Below are 8 crystals of the Cu3Au type. Their volume per atom and density were calculated using PBE as implemented in the unnamed plane-wave code. Unlike the other columns, the mean atomic mass comes straight from the formula rather than from the calculations.

```
crystal  volume per atom (Å³)  density (g/cm³)  mean atomic mass (u)
V3I                     15.34             7.57                    70
Pt3Se                   16.45            16.76                   166
Cd3Mo                   19.14             9.40                   108
NbCd3                   20.00             8.93                   108
Zr3Mn                   20.95             6.51                    82
Sr3Ir                   31.68             5.96                   114
Ba3O                    33.09             5.37                   107
Rb3Sn                   53.16             2.93                    94
```

- The density ranges from 2.93 g/cm³ for Rb3Sn to 16.76 g/cm³ for Pt3Se.
- In most cases a crystal with a higher density has a smaller volume per atom.
- One exception is Cd3Mo, whose density of 9.40 g/cm³ is higher than the 7.57 g/cm³ of V3I, whilst its volume per atom, 19.14 Å³, is larger than 15.34 Å³.
- With a mean atomic mass of 108 u against 70 u for V3I, Cd3Mo ends up denser even though each atom occupies more room.